## Drude plasma energy and minimum optical phonon frequency of crystals of two elements

This page collects calculated Drude plasma energy and minimum optical phonon frequency for 16 crystals of two elements. The calculations used PBE in VASP 6.6.1.

| crystal | Drude plasma energy (eV) | min. optical phonon at Γ (cm⁻¹) |
|---|---|---|
| PdPt (P4/mmm) | 7.369 | 140 |
| AlCu (WC type) | 6.383 | 169 |
| Ga2Pt (antifluorite) | 7.937 | 154 |
| Ti2Cd (I4/mmm) | 3.104 | 101 |
| ScB2 (P6/mmm) | 5.547 | 414 |
| TiCu (Pmma) | 4.396 | 100 |
| NbMo3 (Cmmm) | 7.253 | 106 |
| FePt3 (Cu3Au type) | 5.691 | 102 |
| NbMo (P4/mmm) | 8.130 | 111 |
| In3Ni2 (P-3m1) | 5.002 | 106 |
| W2Mo (P-3m1) | 7.746 | 156 |
| TaIr3 (Cu3Au type) | 5.202 | 121 |
| Cu3Au (Cu3Au type) | 7.320 | 114 |
| NbW3 (Cu3Au type) | 7.419 | 99 |
| CaSi (Cmcm) | 2.949 | 145 |
| Co3Pd (Cu3Au type) | 6.446 | 89 |

The minimum optical phonon frequency ranges from 89 cm⁻¹ for Co3Pd to 414 cm⁻¹ for ScB2. In these crystals, minimum optical phonon frequency and Drude plasma energy do not appear to be related in any clear way. The minimum optical phonon frequency of Ti2Cd (101 cm⁻¹) is close to that of FePt3 (102 cm⁻¹). The Drude plasma energy, however, is 3.104 eV for Ti2Cd and 5.691 eV for FePt3.